The volume per atom, band gap and effective electron mass of crystals that contain strontium

The volume per atom, band gap and effective electron mass of 8 crystals that contain strontium were computed with RPBE. SIESTA was used for all runs, and the table shows the results.

<table>
<tr><th>crystal</th><th>volume per atom (Å³)</th><th>band gap (eV)</th><th>electron mass (mₑ)</th></tr>
<tr><td>BaSrHfTiO6 (F-43m)</td><td>13.88</td><td>2.37</td><td>0.684</td></tr>
<tr><td>Sr3ZrHfTiO9 (Amm2)</td><td>14.02</td><td>2.49</td><td>0.787</td></tr>
<tr><td>BaSrZr2O6 (Amm2)</td><td>15.16</td><td>3.15</td><td>0.536</td></tr>
<tr><td>BaSrTi2O6 (P4/mmm)</td><td>12.91</td><td>1.72</td><td>0.606</td></tr>
<tr><td>Sr3ZrHf2O9 (Cmmm)</td><td>14.66</td><td>3.50</td><td>0.517</td></tr>
<tr><td>SrMgHfTiO6 (Pmmm)</td><td>13.10</td><td>2.08</td><td>0.451</td></tr>
<tr><td>Sr3ZrTi2O9 (Cmmm)</td><td>13.32</td><td>2.05</td><td>0.659</td></tr>
<tr><td>BaSrHf2O6 (P4/mmm)</td><td>14.88</td><td>3.61</td><td>0.490</td></tr>
</table>

In general, a larger band gap goes with a larger volume per atom. Sr3ZrHf2O9 and BaSrZr2O6 break the tendency. With 3.50 eV, Sr3ZrHf2O9 has a larger band gap than BaSrZr2O6, which has 3.15 eV. Yet the volume per atom of Sr3ZrHf2O9, 14.66 Å³, is smaller than that of BaSrZr2O6, 15.16 Å³.